This section reports calculated values of the formation energy, minimum direct gap and mean nearest-neighbour distance for 9 crystals that contain hydrogen. All calculations were carried out in VASP at the r2SCAN+D4 level.

```
crystal,structure,formation energy (eV/atom),minimum direct gap (eV),mean nearest-neighbour distance (Å)
Cd3H4O5,P-3m1,-1.187,1.43,1.418
AgHF2,R-3m,-1.402,1.92,1.464
CdH2O2,P3m1,-0.986,2.38,1.215
CdH2O2,P-3m1,-1.185,2.63,1.237
NaHO,Cmcm,-1.479,3.77,1.402
NaHO,P2_1/m,-1.479,3.78,1.402
NaHO,Pbcm,-1.489,4.42,1.423
NaHO,R3m,-1.442,4.42,1.367
LiHF2,R-3m,-2.494,9.39,1.351
```

Of all crystals listed, LiHF2 shows the largest minimum direct gap (9.39 eV). At the other end of the range stands Cd3H4O5, with 1.43 eV. In general, the formation energy is lower where the minimum direct gap is larger. A counterexample is provided by CdH2O2 (P3m1) and Cd3H4O5. The former has the larger minimum direct gap, 2.38 eV as opposed to 1.43 eV, but the higher formation energy, -0.986 eV/atom as opposed to -1.187 eV/atom. A comparison of group means shows that the 3 crystals that contain cadmium average 2.15 eV in minimum direct gap, and the others 4.62 eV.